The mean nearest-neighbour distance and density shown here for 13 crystals of space group P4/mmm that contain tin come from PET-OMAD-S calculations run in UPET 0.3.1. Mean atomic masses in the table follow from the formulas and are not results of the calculations.

| crystal | mean nearest-neighbour distance (Å) | density (g/cm³) | mean atomic mass (u) |
|---|---|---|---|
| Mg2SnPBr3 | 2.7736 | 4.2 | 62.6 |
| Sr2TiSnO6 | 2.1201 | 5.8 | 43.8 |
| GeSnSe2 | 2.8797 | 6.1 | 87.3 |
| BaAl2SnO6 | 2.0089 | 6.3 | 40.6 |
| Sn2TeSe | 3.0640 | 6.4 | 111.0 |
| Sn2AsP | 2.8079 | 6.4 | 85.8 |
| SnPbSeS | 2.9607 | 7.0 | 109.2 |
| SnPb3S4 | 2.9046 | 7.1 | 108.6 |
| SnPb3Se4 | 3.0133 | 7.8 | 132.0 |
| SnPb3Te4 | 3.1881 | 7.9 | 156.3 |
| HgSnTeSe | 2.8912 | 8.2 | 131.5 |
| InCu6Sn | 2.6860 | 9.3 | 76.9 |
| HfSnPb2O6 | 2.2067 | 9.8 | 80.8 |

The table shows a tendency for a higher mean atomic mass to go along with a larger mean nearest-neighbour distance. Against the tendency, HgSnTeSe has a higher mean atomic mass than SnPbSeS (131.5 u against 109.2 u) and still a mean nearest-neighbour distance that is smaller, 2.8912 Å against 2.9607 Å.

Similarly, the mean atomic mass of HfSnPb2O6 (80.8 u) is higher than that of Mg2SnPBr3 (62.6 u), and yet the mean nearest-neighbour distance of HfSnPb2O6, 2.2067 Å, is smaller than the 2.7736 Å of Mg2SnPBr3. The largest mean nearest-neighbour distance in the table belongs to SnPb3Te4 (3.1881 Å), the smallest to BaAl2SnO6 (2.0089 Å). Down the group, with all else equal, the mean nearest-neighbour distance rises step by step: SnPb3S4 2.9046 Å, SnPb3Se4 3.0133 Å, SnPb3Te4 3.1881 Å.